Crystals of three elements and their density of states near the Fermi level and mean nearest-neighbour distance

For 7 crystals of three elements, this entry gives density of states near the Fermi level and mean nearest-neighbour distance as obtained from PBEsol calculations in Quantum ESPRESSO. The column of mean atomic masses is taken from the formulas and not from the calculations.

| crystal | structure | mean atomic mass (u) | DOS within 0.2 eV of the Fermi level (states/eV per atom) | mean nearest-neighbour distance (Å) |
|---|---|---|---|---|
| K2MoCl6 | Fm-3m | 43.0 | 0.6 | 2.60 |
| SrNbO3 | Imma | 45.7 | 0.3 | 2.13 |
| ZrTiSi2 | Pmmn | 48.8 | 0.4 | 2.60 |
| Fe2CoGe | F-43m | 60.8 | 0.5 | 2.44 |
| NiPtSi4 | R-3m | 61.0 | 0.3 | 2.36 |
| Nb2CoCu | P4/mmm | 77.1 | 0.8 | 2.65 |
| ZnPtAs2 | R3m | 102.6 | 0.5 | 2.40 |

Of the crystals listed, Nb2CoCu has the largest mean nearest-neighbour distance, 2.65 Å, and SrNbO3 the smallest, 2.13 Å. A higher density of states near the Fermi level goes, on the whole, with a larger mean nearest-neighbour distance. Compared with ZrTiSi2, Fe2CoGe has a higher density of states near the Fermi level, 0.5 states/eV per atom against 0.4 states/eV per atom. Even so, its mean nearest-neighbour distance of 2.44 Å is smaller than that of ZrTiSi2, 2.60 Å.